### Calculated maximum shift of a host atom and outward shift of the neighbours for point defects in crystals that contain arsenic

For 16 point defects in crystals that contain arsenic, the maximum shift of a host atom and outward shift of the neighbours were calculated with PET-OMat-S in UPET 0.3.1. The results are listed in the table below.

```
crystal     crystal structure                                                      defect  max. shift of a host atom (Å)  mean outward shift of neighbours (Å)
Al2GaSb2As                 Pm           Ga-on-Al antisite (site 2 of 4), cell of 24 atoms                            0.0                                −0.002
Mg3As2               P4_2/nmc                  As vacancy (site 2 of 3), cell of 39 atoms                            0.3                                −0.086
Al2In2As3P                R3m        As vacancy (next to 1 Al and 3 In), cell of 31 atoms                            0.3                                −0.185
GaIn2Sb2As             Pmn2_1                         Sb-on-As antisite, cell of 24 atoms                            0.2                                 0.129
AlGaAsP                  Pmm2                          As-on-P antisite, cell of 32 atoms                            0.1                                 0.069
GaInAsP                  P3m1  In-on-Ga antisite (next to 1 As and 3 P), cell of 32 atoms                            0.2                                 0.116
AlInAs2                 P-4m2                         Al-on-As antisite, cell of 32 atoms                            0.2                                 0.041
GaAlAs2                   R3m                         As-on-Al antisite, cell of 28 atoms                            0.1                                 0.135
K2SnAs2S6                 P-3                                As vacancy, cell of 32 atoms                            1.9                                −0.683
AlGaInAs3                P3m1                                Al vacancy, cell of 23 atoms                            0.3                                −0.109
Al2SbAs                 P-4m2                         Sb-on-As antisite, cell of 32 atoms                            0.1                                 0.137
MgSnAs2                 I-42d                                As vacancy, cell of 31 atoms                            0.4                                −0.004
In2SbAs                   R3m        In vacancy (next to 3 As and 1 Sb), cell of 31 atoms                            0.5                                −0.238
Al3AsP2                    Cm                   P vacancy (site 4 of 4), cell of 23 atoms                            0.2                                −0.080
Na2LiGaAs2               Cmce                  As vacancy (site 2 of 2), cell of 23 atoms                            0.2                                −0.061
Al3GaAs2P2                 Pm                                Ga vacancy, cell of 31 atoms                            0.1                                −0.052
```

Of the crystals listed, the Sb-on-As antisite in Al2SbAs has the largest outward shift of the neighbours, 0.137 Å, and the As vacancy in K2SnAs2S6 has the smallest, −0.683 Å. In most of the table, where the outward shift of the neighbours is larger, the maximum shift of a host atom is smaller. Compare the Sb-on-As antisite in GaIn2Sb2As (outward shift of the neighbours 0.129 Å, maximum shift of a host atom 0.2 Å) with the Ga vacancy in Al3GaAs2P2 (outward shift of the neighbours −0.052 Å, maximum shift of a host atom 0.1 Å). The outward shift of the neighbours is larger for the Sb-on-As antisite in GaIn2Sb2As, but the maximum shift of a host atom is larger, contrary to the tendency.